Crystals of space group P3m1: effective hole mass, band gap and effective electron mass

For 11 crystals of space group P3m1, the table gives effective hole mass, band gap and effective electron mass as calculated with PBE+D3(BJ) in CP2K 2026.2. All structures come from an earlier relaxation with PBEsol, a different method. Unlike the other columns, the mean atomic mass comes from the formula, not from the calculations.

```
crystal     hole mass (mₑ)  band gap (eV)  mean atomic mass (u)  electron mass (mₑ)
Al3AsP2               0.32           1.40                 36.30                0.33
Al8AsP7               0.41           1.92                 31.72                0.32
Al8As7P               0.30           1.73                 48.21                0.30
AlGaInP3              0.28           1.21                 50.74                0.20
MgZnCdS3              0.46           1.79                 49.71                0.19
Zn3Cd2HgS6            0.44           0.77                 67.83                0.13
Zn3TeSeS              0.24           0.48                 72.46                0.12
MgZnCdTe3             0.23           1.08                 97.48                0.11
Zn2CdTeSe2            0.19           0.59                 88.12                0.08
ZnCd7Te8              0.18           0.71                117.07                0.07
AlIn5As3P3            0.09           0.35                 76.56                0.03
```

At the top of the range, Al3AsP2 reaches an effective electron mass of 0.33 mₑ. At the bottom stands AlIn5As3P3 with 0.03 mₑ. On the whole, the crystals with a larger effective electron mass are those with a lower mean atomic mass, with some exceptions. Against the trend, the mean atomic mass of MgZnCdTe3 (97.48 u) is higher than that of AlIn5As3P3 (76.56 u), even though the effective electron mass of MgZnCdTe3 is larger, 0.11 mₑ against 0.03 mₑ.